# Table of density, Poisson's ratio and shear modulus for crystals that contain oxygen

We calculated the density, Poisson's ratio and shear modulus of 17 crystals that contain oxygen with SevenNet-l3i5, using SevenNet, and list them in the following table.

```
crystal              structure  density (g/cm³)  Poisson's ratio  shear modulus (GPa)
MgZnO2                    R-3m              5.1             0.32                 66.0
HfO2                  fluorite             10.7             0.31                111.1
TaAlPb2O6               P4/mmm              9.5             0.27                 95.1
SbNO                I2_12_12_1              4.1             0.28                 11.3
TaAlO4                    Pnc2              7.2             0.32                 83.5
GeSnO4                 P-42_1m              6.3             0.27                100.5
Lu3Al4InO12                 R3              7.5             0.25                 92.4
Mg3ZnSi2O8              Pmc2_1              3.6             0.30                 55.6
Ba2CaTa3O9               P-3m1              8.1             0.34                 65.8
Al2GaInCu4O8              C2/m              5.6             0.33                 58.1
Ba2TaRuO6                Fm-3m              7.8             0.31                 73.9
ScAlGaInO6                  Cm              4.8             0.30                 63.0
TiO2                    P3_121              2.2             0.43                  8.7
CaZn4CdO6                   Cm              5.0             0.39                 26.8
MnCu3O4                   Fmmm              5.5             0.42                 21.8
GaInCu2O5             P6_3/mmc              6.0             0.40                 29.2
GeSnO3        cubic perovskite              6.1             0.33                 65.3
```

TiO2 sits at the bottom of the density range with 2.2 g/cm³, and HfO2 at the top with 10.7 g/cm³. Across the table, a higher density and a higher shear modulus generally occur together. Compared with GeSnO4, Ba2CaTa3O9 has a higher density (8.1 g/cm³ versus 6.3 g/cm³) and yet a lower shear modulus (65.8 GPa versus 100.5 GPa).